Estimated Vickers hardness and maximum zone-centre phonon frequency without LO shift of crystals that contain indium

The estimated Vickers hardness and maximum zone-centre phonon frequency without LO shift in this table come from SevenNet-l3i5 calculations in SevenNet and cover 17 crystals that contain indium.

```
crystal      structure  estimated Vickers hardness (GPa)  max. phonon at Γ, no LO shift (cm⁻¹)
InN           wurtzite                               7.6                                 553.6
AlGa3In2Sb6         Cm                               2.4                                 267.6
Ga2InSb3        Cmc2_1                               2.4                                 180.0
In3As2P          I-4m2                               3.8                                 309.8
Al2In2Sb3P        Pmm2                               3.0                                 335.7
GaInN2            P3m1                               9.7                                 608.3
Ga2In3AsP4         R3m                               5.3                                 344.8
Ga3In2As5           C2                               4.0                                 219.9
Ga2In3As5         Imm2                               3.8                                 224.6
Al3InSb2As2       Pmm2                               3.1                                 329.0
GaInN2           P-4m2                               9.9                                 595.5
In6SbAs2P3       P-4m2                               3.7                                 317.8
In2SbP             R3m                               2.9                                 295.9
GaInAsN           P3m1                               3.7                                 399.4
Al4InSb5            Cm                               2.4                                 275.1
AlGaInP3          Imm2                               5.7                                 392.2
AlGa4InAs6        P3m1                               4.2                                 324.0
```

I see a general tendency for a higher estimated Vickers hardness to go with a higher maximum zone-centre phonon frequency without LO shift. One case against the trend: for Ga3In2As5 the estimated Vickers hardness is 4.0 GPa and the maximum zone-centre phonon frequency without LO shift is 219.9 cm⁻¹, for Al2In2Sb3P the estimated Vickers hardness is 3.0 GPa and the maximum zone-centre phonon frequency without LO shift is 335.7 cm⁻¹. The higher estimated Vickers hardness here comes with the lower maximum zone-centre phonon frequency without LO shift.

I also found AlGa4InAs6 and GaInAsN going against it. With 4.2 GPa against 3.7 GPa, AlGa4InAs6 has a higher estimated Vickers hardness than GaInAsN, while its maximum zone-centre phonon frequency without LO shift of 324.0 cm⁻¹ is lower than that of GaInAsN, which is 399.4 cm⁻¹. For the crystals that contain nitrogen, 4 in all, the estimated Vickers hardness averages 7.7 GPa. For the remaining ones it averages 3.6 GPa.